## A table of density and mean nearest-neighbour distance for crystals that contain arsenic

The table lists the density and mean nearest-neighbour distance of 17 crystals that contain arsenic, calculated with PET-MAD-S 1.6 in UPET 0.3.1. The column of mean atomic mass is fixed by the composition and does not depend on the calculations.

```
crystal       structure  density (g/cm³)  mean nearest-neighbour distance (Å)  mean atomic mass (u)
Al3SbAsP           P3m1            3.534                                 2.46                 51.43
Al6SbAs4P            Cm            3.614                                 2.45                 51.19
PdAsBr       P2_12_12_1            6.489                                 2.46                 87.08
Al4InSb2As3          Cm            4.323                                 2.52                 69.10
In2SbAs             R3m            5.601                                 2.69                106.58
BaSrZnAs2          P3m1            4.977                                 2.88                 88.03
AlGa2AsP2          P3m1            3.965                                 2.38                 50.55
CsZn4AsN2        P4/mmm            5.971                                 2.31                 62.17
Al3AsN2           I-4m2            3.712                                 2.02                 30.65
InSbAsP            Pmm2            5.892                                 2.64                 85.62
Ga2AsP               C2            4.740                                 2.39                 61.34
Pd3Pb2As           R-3m           11.538                                 2.74                134.76
Mg3AsP             Cmme            2.651                                 2.60                 35.76
CdAs2            I4_122            5.678                                 2.53                 87.42
Al4GaAs5            R3m            4.006                                 2.46                 55.23
Al6As3P2N            Cm            3.261                                 2.24                 38.55
In4SbAs3          P-43m            5.581                                 2.68                100.73
```

Crystals with a higher mean atomic mass tend to have a higher density as well. One departure from this trend concerns BaSrZnAs2 and CsZn4AsN2. Although the mean atomic mass of BaSrZnAs2 is higher (88.03 u versus 62.17 u), its density is lower (4.977 g/cm³ versus 5.971 g/cm³).

The volume per atom of BaSrZnAs2 is 29.373 Å³, against 17.291 Å³ for CsZn4AsN2. This larger volume more than offsets the heavier atoms of BaSrZnAs2, so BaSrZnAs2 is the less dense of the two, density being mean atomic mass over volume per atom. The 7 crystals that contain aluminium have a mean density of 3.774 g/cm³, the others one of 5.912 g/cm³. No crystal in the table exceeds Pd3Pb2As in density, at 11.538 g/cm³, and none falls below Mg3AsP, at 2.651 g/cm³.